Table: outward shift of the neighbours and maximum shift of a host atom for point defects in crystals that contain magnesium

Here are the calculated outward shift of the neighbours and maximum shift of a host atom for 11 point defects in crystals that contain magnesium, obtained with PBE in VASP.

| crystal | crystal structure | defect | mean outward shift of neighbours (Å) | max. shift of a host atom (Å) |
|---|---|---|---|---|
| MgCdSn2O6 | Cm | Sn vacancy (site 2 of 2), cell of 29 atoms | 0.3 | 0.440 |
| MgV2O6 | C2/m | Mg-on-V antisite, cell of 27 atoms | 0.2 | 0.255 |
| MgSiO3 | R32 | Mg-on-Si antisite, cell of 40 atoms | 0.2 | 0.233 |
| Mg3HgO4 | Cmmm | Hg-on-Mg antisite (site 1 of 2), cell of 32 atoms | 0.2 | 0.199 |
| Mg2TiO4 | Imma | O vacancy (next to 3 Mg and 1 Ti), cell of 27 atoms | 0.1 | 0.185 |
| MgZn2CdS4 | P3m1 | Cd vacancy, cell of 31 atoms | -0.1 | 0.180 |
| MgMnF4 | Cmmm | F vacancy (next to 1 Mg and 2 Mn), cell of 23 atoms | -0.1 | 0.169 |
| Mg2ZnCu3 | R-3m | Cu vacancy, cell of 23 atoms | 0.0 | 0.095 |
| MgCd | P3m1 | Cd vacancy (site 3 of 3), cell of 23 atoms | 0.0 | 0.057 |
| MgZnCd2Te4 | Cm | Cd-on-Mg antisite, cell of 32 atoms | 0.0 | 0.049 |
| MgZnCdO3 | P3m1 | Zn-on-Mg antisite, cell of 24 atoms | 0.0 | 0.027 |

Crystals with a larger maximum shift of a host atom mostly have a larger outward shift of the neighbours as well, though not without exceptions. Not every pair follows the tendency. The Cd vacancy in MgZn2CdS4 has a larger maximum shift of a host atom than the Cd vacancy in MgCd (0.180 Å against 0.057 Å), yet its outward shift of the neighbours of -0.1 Å is smaller than the 0.0 Å of the Cd vacancy in MgCd.